Crystals of space group P2/m that contain nitrogen: calculated lattice parameter b and volume per atom

The table below lists the lattice parameter b and volume per atom of 8 crystals of space group P2/m that contain nitrogen, calculated with r2SCAN in VASP 6.6.1. The column with the mean atomic mass is derived from the formula and not from any calculation.

\begin{tabular}{lrrr}
\hline
crystal & b (Å) & volume per atom (Å³) & mean atomic mass (u) \\
\hline
HfTiTaNbN4 & 3.103 & 10.6 & 70 \\
TiNbN2 & 3.051 & 10.3 & 42 \\
HfTa2N3 & 3.133 & 10.9 & 97 \\
Nb6CN5 & 3.125 & 10.8 & 53 \\
ZrHfTi2N4 & 3.117 & 10.8 & 53 \\
Ta2WMoCN & 3.071 & 13.0 & 111 \\
HfW2N3 & 2.970 & 10.6 & 98 \\
V6CN5 & 2.909 & 8.7 & 32 \\
\hline
\end{tabular}

The largest lattice parameter b in the table belongs to HfTa2N3 (3.133 Å), the smallest to V6CN5 (2.909 Å). The table shows a tendency for the lattice parameter b to be larger in crystals whose volume per atom is larger. Ta2WMoCN and Nb6CN5 run against this tendency. Ta2WMoCN has the larger volume per atom of the two (13.0 Å³ and 10.8 Å³), while its lattice parameter b is smaller (3.071 Å and 3.125 Å).